Maximum atomic spin moment and band gap of sheets that contain chlorine

Below are maximum atomic spin moment and band gap of 7 sheets that contain chlorine. The values come from PBEsol calculations run in GPAW. Before this step, each structure was relaxed with rev-vdW-DF2.

```
crystal              form  max. spin moment of an atom (μB)  band gap (eV)
MoCl3            2 layers                             0.756           0.32
Fe2AsCl      single layer                             2.267           0.00
FeCl2            2 layers                             3.403           0.00
Mn2As3P2Cl3  single layer                             3.695           0.00
ScFeCl6          2 layers                             3.807           0.71
MnGeCl6          2 layers                             4.270           0.72
MnCl2        single layer                             4.376           1.87
```

- Maximum atomic spin moment ranges from 0.756 μB for MoCl3 to 4.376 μB for MnCl2.
- Band gap and maximum atomic spin moment tend to rise together: where band gap is larger, maximum atomic spin moment is usually larger.
- Compare MoCl3 and FeCl2: band gap is 0.32 eV and 0.00 eV, maximum atomic spin moment is 0.756 μB and 3.403 μB. So MoCl3 has the larger band gap but the smaller maximum atomic spin moment.
- For the 3 crystals that contain manganese, the mean maximum atomic spin moment comes to 4.114 μB. The other crystals give 2.558 μB.